Comparing crystals that contain sulfur by elastic constant C33, elastic constant C12 and formation energy

None of the numbers below were measured. The elastic constant C33, elastic constant C12 and formation energy of these 6 crystals that contain sulfur were calculated with PBE in VASP.

```
crystal           C33 (GPa)  C12 (GPa)  formation energy (eV/atom)
WS3 (P6/mmm)         198.47       36.2                     -0.0401
SnPb2SeS2 (P3m1)      54.07       29.4                     -0.5016
Cd4HgS5 (I-4m2)       65.42       31.3                     -0.5305
MgHg4S5 (R3m)         83.23       41.0                     -0.3756
Cd3SeS2 (P3m1)        82.98       39.2                     -0.6231
Ag2SnAs2S6 (P-3)       4.57       35.9                     -0.1555
```

No crystal in the table exceeds the formation energy of WS3, at -0.0401 eV/atom, and none falls below that of Cd3SeS2, at -0.6231 eV/atom. There is no clear trend linking formation energy and elastic constant C33 among these crystals.